The table below collects the electron affinity, minimum direct gap and surface energy of 12 films that contain cadmium, all of which were calculated at the PBEsol level with the unnamed plane-wave code.

```
crystal            crystal structure    film  electron affinity (eV)  minimum direct gap (eV)  surface energy (J/m²)
MgCd3Te4(11-20)                  R3m   9.2 Å                     3.8                      1.7                  0.286
Cd5Te3Se2(100)                 I-4m2   4.5 Å                     3.7                      1.7                  0.249
Zn2Cd2SeS3(11-20)                R3m   6.0 Å                     4.0                      1.9                  0.446
CdTe(110)                zinc blende  20.6 Å                     4.2                      1.0                  0.274
SrCdSnH2(11-20)                 P3m1   9.5 Å                     3.8                      0.6                  0.599
MgCd5SeS5(10-10)                P31m  12.4 Å                     4.3                      1.8                  0.394
Zn4CdTe4Se(100)                 Imm2   6.4 Å                     3.7                      1.7                  0.355
CdHgS2(100)                   Pna2_1  14.3 Å                     4.9                      0.8                  0.295
Cd2SiSnP4(100)                   I-4   5.8 Å                     3.9                      1.1                  0.719
CdHgTeS(11-20)                   R3m   6.5 Å                     4.4                      1.0                  0.225
Mg2ZnCdSe4(100)                I-42m   5.9 Å                     4.9                      0.8                  1.014
InCdAgSe3(010)                    Cm   6.4 Å                     4.3                      1.1                  0.354
```

CdHgTeS(11-20) has the lowest surface energy in the table, 0.225 J/m², whereas that of Mg2ZnCdSe4(100), 1.014 J/m², is the highest. The minimum direct gaps do not follow the surface energies in any recognisable way across these crystals. Zn4CdTe4Se(100) and InCdAgSe3(010) have nearly the same surface energy, 0.355 J/m² and 0.354 J/m², but clearly different minimum direct gaps, 1.7 eV and 1.1 eV.